### A table of volume per atom and density for crystals of space group R-3m

We report the volume per atom and density of 16 crystals of space group R-3m, calculated at the PBE level with VASP. The formula alone determines the mean atomic mass listed in the table.

```
crystal   mean atomic mass (u)  volume per atom (Å³)  density (g/cm³)
ScAl2                       33                  19.3              2.8
Be3S5                       23                  13.7              2.8
SiC2                        17                   8.9              3.2
Pr3MgH2                     75                  35.8              3.5
Ti4C                        41                  15.1              4.5
TiSn2Te4                   114                  38.4              4.9
Zn3H2                       40                  13.3              5.0
ScGa5S                      61                  20.3              5.0
V3F                         43                  13.1              5.4
InSb2As3                    97                  25.4              6.4
WTe4                       139                  35.6              6.5
SbTe2O3                     71                  18.0              6.5
Sn3Sb2                     120                  30.3              6.6
Cr                          52                  11.9              7.3
InPd                       111                  18.1             10.2
ZrRe                       139                  18.4             12.5
```

In general, mean atomic mass and density rise together in this set. For TiSn2Te4 and Cr, the trend is reversed: 114 u against 52 u in mean atomic mass, but 4.9 g/cm³ against 7.3 g/cm³ in density, so the density of TiSn2Te4 is lower. Because density is mean atomic mass over volume per atom, the larger volume per atom of TiSn2Te4 (38.4 Å³, against 11.9 Å³ for Cr) makes it less dense than Cr, even though its atoms are heavier.